Below are the effective hole mass, effective electron mass and volume per atom of 11 crystals that contain aluminium. They were calculated with WC. The program was SIESTA.

| crystal | hole mass (mₑ) | electron mass (mₑ) | volume per atom (Å³) |
|---|---|---|---|
| ScZn2Al3O8 (R-3m) | 1.3 | 0.346 | 10.1 |
| TaAlO4 (Cmmm) | 1.6 | 0.834 | 10.4 |
| Zn2Al3InO8 (R-3m) | 1.8 | 0.292 | 10.4 |
| Al3GaAg4O8 (R-3m) | 0.8 | 0.427 | 11.4 |
| AlGa3Ag4O8 (R-3m) | 0.7 | 0.342 | 11.9 |
| La2ScAlO6 (C2/m) | 1.4 | 0.885 | 12.0 |
| AlP (wurtzite) | 0.5 | 0.316 | 20.8 |
| AlCdS2Cl (P2/m) | 1.1 | 0.235 | 22.3 |
| Al5SbAs3P (Cm) | 0.3 | 0.323 | 23.8 |
| Al2SbAs (P3m1) | 0.2 | 0.093 | 26.4 |
| Al5Sb4As (R3m) | 0.2 | 0.109 | 28.3 |

Crystals with a larger effective hole mass mostly have a smaller volume per atom. Compare La2ScAlO6 with Al3GaAg4O8. The effective hole mass is larger for La2ScAlO6 (1.4 mₑ against 0.8 mₑ). The volume per atom is larger for La2ScAlO6 (12.0 Å³ against 11.4 Å³). This runs against the tendency.